We ran LDA calculations in GPAW for 6 crystals that contain iodine, and the table shows the resulting net spin moment per atom and degree of spin polarisation near the Fermi level. We started from structures that had been relaxed with rev-vdW-DF2. The mean atomic mass is not a calculated result. It follows directly from the formula.

| crystal | mean atomic mass (u) | net moment per atom (μB) | degree of spin polarisation (%) |
|---|---|---|---|
| CrCuIN (R3m) | 64.1 | 0.79 | 56 |
| Cr2PIBr2 (Pmm2) | 70.3 | 1.00 | 99 |
| Co2SeI2O (Pmm2) | 77.8 | 0.30 | 52 |
| Fe2AsI (P4mm) | 78.4 | 1.16 | 10 |
| FeCuI4 (Cm) | 104.5 | 0.64 | 41 |
| FeCuI4 (P2/m) | 104.5 | 0.76 | 35 |

Crystals with a higher mean atomic mass tend to have a lower degree of spin polarisation near the Fermi level, though not in every case. The trend does not hold for FeCuI4 (Cm) and Fe2AsI. FeCuI4 (Cm) has a higher mean atomic mass than Fe2AsI (104.5 u and 78.4 u). Its degree of spin polarisation near the Fermi level of 41 % is still higher than the 10 % of Fe2AsI.